Table of maximum atomic spin moment and maximum gap near the Fermi level for point defects in crystals that contain lithium

This table holds calculated maximum atomic spin moment and maximum gap near the Fermi level for 6 point defects in crystals that contain lithium, obtained with AM05 in SIESTA 5.4.2. The geometries used here came from an earlier relaxation with r2SCAN.

```
crystal,crystal structure,defect,max. spin moment of an atom (μB),max. gap near the Fermi level (eV)
LiGa2AgTe4,I-4,"Mn-doped, cell of 32 atoms",4.062,0.86
Li2TiO3,C2/c,"Li-on-Ti antisite, cell of 36 atoms",0.602,2.36
LiTaO3,R3c,"Ba-doped, cell of 40 atoms",0.551,2.56
LiNbO3,R3c,"Li vacancy, cell of 39 atoms",0.117,3.24
Li2PNO2,Cmc2_1,12.5% C,0.653,4.32
BaLiF3,cubic perovskite,"Ba vacancy, cell of 39 atoms",0.092,7.14
```

As a tendency, crystals with a larger maximum gap near the Fermi level showed a smaller maximum atomic spin moment. One exception was Li2PNO2 with 12.5% C: its maximum gap near the Fermi level was larger than that of Ba-doped LiTaO3 (4.32 eV against 2.56 eV), yet its maximum atomic spin moment was larger (0.653 μB against 0.551 μB).